This memo covers 16 point defects in crystals that contain cadmium. Their distance to the site's neighbours, substitution energy and change in volume per atom were calculated with SevenNet using SevenNet-l3i5, and the results are tabulated below.

| crystal | crystal structure | defect | mean distance to neighbours (Å) | substitution energy (eV) | change in volume (%) |
|---|---|---|---|---|---|
| Mg2CdSeS2 | Cmc2_1 | Au-doped, cell of 36 atoms | 2.6570 | 3.338 | 0.307 |
| Cd2SeS | P3m1 | Cu-doped, cell of 36 atoms | 2.4083 | 1.158 | -1.739 |
| Mg2ZnCdO4 | P3m1 | N-doped, cell of 32 atoms | 2.0410 | 4.050 | -0.179 |
| ZnCd2HgTe4 | P3m1 | Sb-doped, cell of 32 atoms | 2.7412 | 0.513 | 0.017 |
| Zn2CdSeS2 | P3m1 | Al-doped, cell of 24 atoms | 2.3835 | -1.077 | -1.936 |
| MgZn2Cd2S5 | R3m | P-doped, cell of 40 atoms | 2.4198 | 2.400 | 0.794 |
| GaCd2AgTe4 | I-42m | Sn-doped, cell of 32 atoms | 2.8668 | 0.615 | 1.267 |
| MgCdS2 | P3m1 | Ag-doped, cell of 36 atoms | 2.5512 | 1.403 | -0.272 |
| Cd2GeSnO6 | R3 | Al-doped, cell of 40 atoms | 1.9542 | -2.395 | -0.022 |
| CdCuGe | Ima2 | Bi-doped, cell of 24 atoms | 2.9340 | 0.067 | 3.211 |
| CdS | Imm2 | In-doped, −1% biaxial strain in the (110) plane, cell of 32 atoms | 2.5055 | 0.078 | -0.040 |
| Cd3HgTe4 | R3m | As-doped, cell of 32 atoms | 2.6383 | 0.939 | -1.191 |
| CdCu2SnTe4 | I-42m | Zn-doped, cell of 32 atoms | 2.7008 | -0.619 | 0.868 |
| ZnCdAs4 | F222 | Ge-doped, cell of 24 atoms | 2.5442 | 0.398 | 0.233 |
| Cd3Hg2Te5 | R3m | Bi-doped, cell of 30 atoms | 3.0614 | 1.218 | 1.381 |
| CdO | rock salt | Cl-doped, cell of 32 atoms | 2.6025 | 1.752 | 3.275 |

The data suggest that the change in volume per atom is generally larger for crystals with a larger distance to the site's neighbours. This does not hold for every pair. As-doped Cd3HgTe4 has the larger distance to the site's neighbours (2.6383 Å against 2.4198 Å for P-doped MgZn2Cd2S5), yet its change in volume per atom is smaller: -1.191 % against 0.794 %.

Sb-doped ZnCd2HgTe4 and Cl-doped CdO are a further exception: Sb-doped ZnCd2HgTe4 has the larger distance to the site's neighbours (2.7412 Å against 2.6025 Å), yet its change in volume per atom, at 0.017 %, is smaller than that of Cl-doped CdO at 3.275 %. The distance to the site's neighbours hardly differs between As-doped Cd3HgTe4 and Cl-doped CdO (2.6383 Å, 2.6025 Å), whereas the change in volume per atom does (-1.191 %, 3.275 %). Splitting the table, the 3 crystals that contain oxygen give a mean distance to the site's neighbours of 2.1992 Å and the others 2.6471 Å. The distance to the site's neighbours ranges from 1.9542 Å for Al-doped Cd2GeSnO6 to 3.0614 Å for Bi-doped Cd3Hg2Te5. All defects are taken as neutral. Energies refer to exchange of atoms with the pure elements.